The table below gives the volume per atom and band gap of 10 crystals that contain selenium, calculated with r2SCAN+rVV10 in the unnamed plane-wave code.

```
crystal	volume per atom (Å³)	band gap (eV)
AlBSeC (P3m1)	12.539	0.00
W4TeSe7 (Cm)	21.323	1.08
HfTi2Se6 (P-31m)	23.143	0.00
Hf2TiSe6 (P-3m1)	24.209	0.22
MoSe3 (Cmcm)	24.214	0.00
LaBiSe2O (P4/nmm)	24.875	1.00
Ta2Mo2Te7Se (Pm)	25.672	0.00
Sc2GeTe3Se (Imm2)	27.432	0.42
In2SeS (Cm)	27.972	1.03
Pb2Te5SeC (P3m1)	28.860	0.00
```

At 28.860 Å³, the volume per atom of Pb2Te5SeC is the largest in the table. The volume per atom of AlBSeC, at 12.539 Å³, is the smallest. Within this set of crystals, the band gap cannot be read off from the volume per atom. Compare Sc2GeTe3Se and In2SeS: the volume per atom differs little (27.432 Å³ against 27.972 Å³), while the band gap differs markedly (0.42 eV against 1.03 eV).